# Calculated effective hole mass and formation energy for crystals of space group R3m

The effective hole mass and formation energy given here for 15 crystals of space group R3m are results of r2SCAN calculations carried out with VASP.

| crystal | hole mass (mₑ) | formation energy (eV/atom) |
|---|---|---|
| MgSc2O4 | 1.1 | -3.52 |
| ZrHf2SnO8 | 0.9 | -3.26 |
| HfGeO3 | 1.5 | -2.74 |
| ZrSnPb2O6 | 0.9 | -2.20 |
| NaYBr2Cl2 | 1.0 | -2.20 |
| CsRbLiInCl6 | 1.6 | -1.93 |
| SrPH | 0.4 | -0.90 |
| Al5As2P3 | 0.4 | -0.69 |
| Al4GaAsP4 | 0.3 | -0.67 |
| Zn3CdTe3Se | 0.2 | -0.60 |
| BeHgS2 | 0.4 | -0.56 |
| Ga5As2P3 | 0.2 | -0.49 |
| ZnBe2Cd2Te5 | 0.3 | -0.45 |
| ZnInSbTe | 0.1 | -0.36 |
| SiGe9 | 0.1 | 0.01 |

The 4 crystals that contain oxygen have a mean effective hole mass of 1.1 mₑ, the others one of 0.5 mₑ. Where the formation energy is higher, the effective hole mass is usually smaller. CsRbLiInCl6 does not follow this tendency. Compared with ZrHf2SnO8, it has the higher formation energy (-1.93 eV/atom against -3.26 eV/atom), but the larger effective hole mass (1.6 mₑ against 0.9 mₑ).